### Crystals of space group C2/m: densities of states near the Fermi level

Listed below are 11 crystals of space group C2/m together with their densities of states near the Fermi level. These values were obtained from calculations with LDA performed in GPAW. Structural relaxation had been carried out separately, with r2SCAN, prior to these calculations. The mean atomic mass given in the table was not a result of the calculations but followed directly from the chemical formula.

| crystal | mean atomic mass (u) | DOS within 0.2 eV of the Fermi level (states/eV per atom) |
|---|---|---|
| Hf2TiWC4 | 79.6 | 0.312 |
| VWSi4 | 57.9 | 0.331 |
| Hf2VWC4 | 80.0 | 0.374 |
| BaZrAl8 | 44.4 | 0.388 |
| HfTiN2 | 63.6 | 0.398 |
| Hg4SeS3 | 122.2 | 0.444 |
| Ni3Sn2Bi2 | 118.8 | 0.466 |
| W6Mo | 171.3 | 0.507 |
| Ag3W5 | 155.4 | 0.744 |
| Ta5Ag3 | 153.5 | 0.862 |
| Nb5Ag3 | 98.5 | 0.871 |

Among these crystals, Hf2TiWC4 had the lowest density of states near the Fermi level (0.312 states/eV per atom) and Nb5Ag3 the highest (0.871 states/eV per atom). In most cases, a higher mean atomic mass was accompanied by a higher density of states near the Fermi level. An exception to this tendency was Hf2TiWC4: its mean atomic mass was higher than that of BaZrAl8 (79.6 u against 44.4 u), yet its density of states near the Fermi level was lower (0.312 states/eV per atom against 0.388 states/eV per atom). Averaged over the 3 crystals that contain silver, the density of states near the Fermi level was 0.826 states/eV per atom, compared with 0.403 states/eV per atom for the remaining crystals.